## Outward shift of the neighbours and maximum shift of a host atom of point defects in crystals that contain hafnium

The table lists outward shift of the neighbours and maximum shift of a host atom for 7 point defects in crystals that contain hafnium. All values were calculated at the MACE-MPA-0 level with MACE 0.3.16.

```
crystal	crystal structure	defect	mean outward shift of neighbours (Å)	max. shift of a host atom (Å)
Zr2HfTiO8	Pm	Zr vacancy (site 1 of 2), cell of 23 atoms	0.259	1.33
HfMnBe24	C2/m	Hf-on-Be antisite (site 6 of 10), cell of 26 atoms	0.257	1.04
HfTi2WO8	Cmm2	Ti vacancy (site 2 of 2), cell of 23 atoms	0.255	0.40
ZrHfC2	R-3m	Hf vacancy, cell of 27 atoms	0.137	0.14
HfTiCN	P4/mmm	Ti vacancy, cell of 31 atoms	0.096	0.11
Hf2GeSnO8	Cmm2	O vacancy (site 3 of 4), cell of 23 atoms	0.035	0.31
HfSeS	–	Se-on-S antisite, sheet, cell of 36 atoms	0.021	0.03
```

The maximum shift of a host atom ranges from 0.03 Å for the Se-on-S antisite in HfSeS to 1.33 Å for the Zr vacancy in Zr2HfTiO8. Crystals with a larger maximum shift of a host atom mostly have a larger outward shift of the neighbours as well. The tendency does not hold for the O vacancy in Hf2GeSnO8 compared with the Hf vacancy in ZrHfC2. The O vacancy in Hf2GeSnO8 has the larger maximum shift of a host atom, 0.31 Å against 0.14 Å. Its outward shift of the neighbours of 0.035 Å is still smaller than the 0.137 Å of the Hf vacancy in ZrHfC2.